# Crystals that contain magnesium: band gap, effective electron mass and effective hole mass

We calculated the band gap, effective electron mass and effective hole mass for 8 crystals that contain magnesium using rev-vdW-DF2 in VASP, and the results are gathered in the table.

```
crystal               band gap (eV)  electron mass (mₑ)  hole mass (mₑ)
Mg2In2Te2S3 (P-3m1)            0.97               0.299            0.25
Mg2Ga2Te2S3 (P-3m1)            1.13               0.286            0.25
Mg2In2Te2Se3 (P-3m1)           1.08               0.267            0.26
Mg2Al2Te2S3 (P-3m1)            2.07               0.338            0.34
MgPbS2 (P3m1)                  1.10               0.491            0.66
MgPbS2 (R3m)                   1.19               0.546            0.75
MgSn5O6 (P4mm)                 0.69               0.399            1.34
Mg2Sb2O5 (P-3m1)               1.04               0.377            1.52
```

Looking down the table, you will see that a larger effective electron mass mostly comes with a larger effective hole mass, although not in every case. The trend does not hold for Mg2Sb2O5 compared with MgPbS2 (P3m1). Although Mg2Sb2O5 has the larger effective hole mass, 1.52 mₑ against 0.66 mₑ, its effective electron mass of 0.377 mₑ is smaller than the 0.491 mₑ of MgPbS2 (P3m1).